The band gap and formation energy shown here for 11 crystals that contain sulfur come from revTPSS calculations run in VASP 6.6.1.

```
crystal     structure  band gap (eV)  formation energy (eV/atom)
Na3PS4        P-42_1c          2.452                     -0.9401
Ga2TeS2        I4_1md          2.232                     -0.5795
Mg2TeS             Cm          2.202                     -1.1496
Y2TeS2         I4_1md          1.735                     -1.5449
Na3AsS4         I-43m          1.711                     -0.8239
CdPbSeS           R3m          0.775                     -0.5316
SnS         rock salt          0.000                     -0.4655
SnPbSeS          P3m1          0.000                     -0.4534
Sn4Se3S        P4/mmm          0.000                     -0.4818
MnCoS    half-Heusler          0.000                     -0.0330
Cu3AsS4         P-43m          0.000                      0.1042
```

The formation energy ranges from -1.5449 eV/atom for Y2TeS2 up to 0.1042 eV/atom for Cu3AsS4. On the whole, a larger band gap goes along with a lower formation energy in this table. Not every pair fits. The band gap of Na3PS4 is larger than that of Y2TeS2 (2.452 eV against 1.735 eV), and still the formation energy of Na3PS4 is higher (-0.9401 eV/atom against -1.5449 eV/atom). The 3 crystals that contain tellurium have a mean formation energy of -1.0913 eV/atom, the others one of -0.4531 eV/atom. Although the band gap of Y2TeS2 (1.735 eV) is close to that of Na3AsS4 (1.711 eV), the formation energy is quite different: -1.5449 eV/atom for Y2TeS2 and -0.8239 eV/atom for Na3AsS4.